This table gives computed maximum atomic spin moment and density of states near the Fermi level for 11 point defects in crystals that contain cobalt. The calculations used r2SCAN as implemented in VASP. Structural relaxation preceded these calculations and used PBEsol.

| crystal | crystal structure | defect | max. spin moment of an atom (μB) | DOS within 0.4 eV of the Fermi level (states/eV per atom) |
|---|---|---|---|---|
| TiTa2NbCo8 | P3m1 | 12.5% Al | 1.500 | 1.14 |
| Al3CoNiIr | P4mm | Co vacancy, cell of 23 atoms | 0.703 | 0.32 |
| Co2B | I4/mcm | O-doped, cell of 24 atoms | 1.643 | 0.73 |
| SrCo2As2 | I4/mmm | As vacancy, cell of 24 atoms | 1.454 | 0.62 |
| TaCo2 | P6_3/mmc | 12.5% Fe | 2.334 | 1.21 |
| AlCoCu2 | P4mm | Pt-doped, cell of 32 atoms | 1.059 | 0.55 |
| Co | hcp | 6.25% Pt | 1.819 | 0.79 |
| TaCo6W | P-6m2 | 16.7% Pt | 0.931 | 0.56 |
| CoNiCu2 | I-4m2 | 20% Fe | 3.133 | 0.71 |
| Co7Ir3 | P3m1 | 14.3% Ni | 1.972 | 0.92 |
| Co3Rh | P-6m2 | 25% Pd | 1.932 | 0.81 |

A larger maximum atomic spin moment usually goes with a higher density of states near the Fermi level in this set. CoNiCu2 with 20% Fe and TiTa2NbCo8 with 12.5% Al form an exception. CoNiCu2 with 20% Fe leads in maximum atomic spin moment, with 3.133 μB against 1.500 μB. Its density of states near the Fermi level is lower nonetheless, with 0.71 states/eV per atom against 1.14 states/eV per atom. At 3.133 μB, CoNiCu2 with 20% Fe shows the largest maximum atomic spin moment of the set. The Co vacancy in Al3CoNiIr shows the smallest, with 0.703 μB.